### Exercise: surface energy and mean nearest-neighbour distance for films that contain cobalt

We look at 19 films that contain cobalt. The table gives their surface energy and mean nearest-neighbour distance. The values were calculated in UPET with PET-OMat-S.

```
crystal,crystal structure,film,surface energy (J/m²),mean nearest-neighbour distance (Å)
TiAlCoRh(110),P4mm,8.5 Å,1.714,2.4865
CoCu3Ag(010),Imm2,3.7 Å,1.484,2.5165
CoSn2(101),I4/mcm,6.1 Å,0.729,2.6068
CaCo2P2(100),I4/mmm,7.7 Å,1.127,2.2889
Co3W(0001),P6_3/mmc,4.1 Å,2.542,2.3867
Co2PtSi6(10-10),P-3m1,6.6 Å,1.508,2.3111
CoRh(10-10),NiAs type,6.8 Å,2.003,2.5180
ZrTiCoSi2(100),I-4m2,7.6 Å,1.862,2.4698
Co2NiSi6(100),I4/mmm,3.8 Å,1.512,2.2936
Fe2Co5(100),C2/m,4.1 Å,2.327,2.3464
Co2CuPt(110),Pmmm,4.2 Å,1.636,2.4642
CoRuSi2(100),P2_1,13.7 Å,2.409,2.3245
Ti3Co2Mo(110),Fmm2,6.4 Å,2.257,2.4432
CoNiB(010),Ima2,9.8 Å,2.877,2.0321
Co2SiGe(100),P2_1,9.0 Å,1.406,2.3328
Co3Ge2(11-20),P-6m2,7.8 Å,1.378,2.3622
CoPt(110),P4/mmm,9.4 Å,2.178,2.6082
CoNiB2(100),P2_1/m,3.7 Å,2.346,1.8495
Co6Pd(100),C2/m,3.9 Å,2.558,2.3544
```

CoNiB(010) has the highest surface energy in the table, 2.877 J/m². The lowest surface energy belongs to CoSn2(101), with 0.729 J/m². There is no clear connection between the surface energy and the mean nearest-neighbour distance in these data. Compare Fe2Co5(100) with CoNiB2(100). The surface energy is almost equal, 2.327 J/m² and 2.346 J/m². But the mean nearest-neighbour distance is 2.3464 Å for Fe2Co5(100) and 1.8495 Å for CoNiB2(100).